## Volume per atom, band gap and density for a set of crystals of space group R-3

For this exercise I calculated the volume per atom, band gap and density of 6 crystals of space group R-3 with PBE, running VASP, and collected the results in the table below. Unlike the other columns, the mean atomic mass needs no calculation beyond the formula.

| crystal | volume per atom (Å³) | band gap (eV) | density (g/cm³) | mean atomic mass (u) |
|---|---|---|---|---|
| W6Sn | 16.77 | 0.00 | 17.283 | 175 |
| Zn6O | 14.49 | 0.00 | 6.684 | 58 |
| Te | 36.99 | 0.60 | 5.728 | 128 |
| Si4Ge3 | 21.70 | 0.71 | 3.610 | 47 |
| Zr2HfS6 | 25.65 | 1.16 | 3.980 | 61 |
| SnH | 24.03 | 1.58 | 4.136 | 60 |

A larger band gap tends to come with a lower density here, although the pattern is not strict. There are exceptions, such as SnH and Si4Ge3: SnH has the larger band gap (1.58 eV against 0.71 eV), yet its density is higher (4.136 g/cm³ against 3.610 g/cm³).

PBE usually gives volumes slightly larger than measured, and so densities that are slightly too low.